# Crystals that contain germanium and their calculated net spin moment per atom and formation energy

Listed below are the net spin moment per atom and formation energy of 9 crystals that contain germanium. The numbers come from calculations with PBE+U as the method and VASP as the code.

| crystal | net moment per atom (μB) | formation energy (eV/atom) |
|---|---|---|
| Li2VGeO4 (Pmn2_1) | 0.00 | −2.204 |
| VMn3GeO7 (P6_3) | 0.00 | −2.160 |
| K2Fe3Ge5O14 (P-1) | 0.17 | −2.000 |
| GdFe4Ge2 (Pnnm) | 0.17 | −0.300 |
| Fe2Pd3Ge4O14 (P321) | 0.17 | −1.355 |
| Ni2Ge2O7 (C2/m) | 0.18 | −1.469 |
| EuGa2Fe6Ge4 (P6/mmm) | 0.24 | −0.223 |
| SrV2GeO6 (Cc) | 0.40 | −2.582 |
| Eu2GeS4 (P2_1) | 2.00 | −1.669 |

In the formation energy column, the top value is found for EuGa2Fe6Ge4 and the bottom value for SrV2GeO6, −0.223 eV/atom and −2.582 eV/atom respectively. The net spin moment per atom and the formation energy show no clear relation in this table. If only the 6 crystals that contain oxygen are taken, the mean formation energy is −1.962 eV/atom. For the crystals that remain it is −0.731 eV/atom.